I computed minimum optical phonon frequency, maximum zone-centre phonon frequency without LO shift, bulk modulus and shear modulus for 8 crystals that contain oxygen with PET-OMat-S, using UPET. The results are in the table.

| crystal | min. optical phonon at Γ (cm⁻¹) | max. phonon at Γ, no LO shift (cm⁻¹) | bulk modulus (GPa) | shear modulus (GPa) |
|---|---|---|---|---|
| TiTa2VO8 (Imm2) | 71 | 790.44 | 194.47 | 85.2 |
| TaIrO4 (Pmmm) | 38 | 727.18 | 243.57 | 80.4 |
| Ca2TiNiO6 (P4/mmm) | -176 | 725.97 | 137.93 | 86.4 |
| YTiO3 (cubic perovskite) | -136 | 676.61 | 179.17 | 45.1 |
| Nb3MoO8 (Cmmm) | 88 | 643.73 | 194.57 | 78.4 |
| InCuO2 (R-3m) | 126 | 627.18 | 117.66 | 41.3 |
| LuFeBi2O6 (R3) | 75 | 621.43 | 96.28 | 42.5 |
| MgCoO2 (Pmn2_1) | 108 | 522.90 | 123.55 | 36.6 |

The minimum optical phonon frequency ranges from -176 cm⁻¹ for Ca2TiNiO6 to 126 cm⁻¹ for InCuO2. Where the minimum optical phonon frequency is higher, the shear modulus is mostly lower. Compare TiTa2VO8 and YTiO3. The minimum optical phonon frequency of TiTa2VO8 is higher (71 cm⁻¹ against -136 cm⁻¹), but its shear modulus, 85.2 GPa, is higher than that of YTiO3, 45.1 GPa. Mean minimum optical phonon frequency: -80 cm⁻¹ for the 3 crystals that contain titanium, 87 cm⁻¹ for the rest. Where the table shows a frequency below zero, the mode is imaginary. So the structure, in this form, is not stable.